**Computed formation energy and mean nearest-neighbour distance of crystals of space group R3m**

This table lists the formation energy and mean nearest-neighbour distance of 9 crystals of space group R3m, as calculated with PBE in VASP 6.6.1.

| crystal | formation energy (eV/atom) | mean nearest-neighbour distance (Å) |
|---|---|---|
| BaHfO2 | -2.288 | 2.1668 |
| Zr3Ti4N7 | -1.700 | 2.1887 |
| TaCu3SeS3 | -0.601 | 2.3494 |
| Co2NiIrSi8 | -0.448 | 2.3207 |
| Cd5Hg3Se4S4 | -0.447 | 2.6190 |
| Mg2BeHg2Te5 | -0.418 | 2.7282 |
| Zn4SnTeSe4 | -0.416 | 2.5015 |
| AlGa4Sb3As2 | -0.211 | 2.5707 |
| InAu2BiSb2 | -0.053 | 2.8916 |

Of all entries, InAu2BiSb2 has the largest mean nearest-neighbour distance, at 2.8916 Å, and BaHfO2 the smallest, at 2.1668 Å. In most cases, the crystals whose formation energy is higher also have a larger mean nearest-neighbour distance. One exception is Zn4SnTeSe4: its formation energy is higher than that of Cd5Hg3Se4S4 (-0.416 eV/atom against -0.447 eV/atom), yet its mean nearest-neighbour distance is smaller (2.5015 Å against 2.6190 Å).